This table reports the bulk modulus and shear modulus of 11 elemental crystals, calculated with r2SCAN+D3(BJ) using GPAW 26.7.0.

```
crystal	bulk modulus (GPa)	shear modulus (GPa)
As (R-3m)	44.40	32.4
Cd (hcp)	54.55	23.7
Te (P3_121)	22.98	16.1
Mg (bcc)	40.87	13.2
Se (R-3)	15.71	10.3
Ca (fcc)	18.84	9.9
Sr (fcc)	12.56	5.7
Li (fcc)	14.06	5.6
Tl (hcp)	35.27	4.9
Li (bcc)	13.97	4.3
Na (bcc)	8.12	3.0
```

There is a general tendency for the shear modulus to be higher where the bulk modulus is higher. One deviation concerns Tl and Se, where the bulk modulus is higher for Tl (35.27 GPa, compared with 15.71 GPa for Se) but the shear modulus of Tl (4.9 GPa) is lower than that of Se (10.3 GPa). With 32.4 GPa, As shows the highest shear modulus in the table, while the lowest shear modulus, 3.0 GPa, belongs to Na.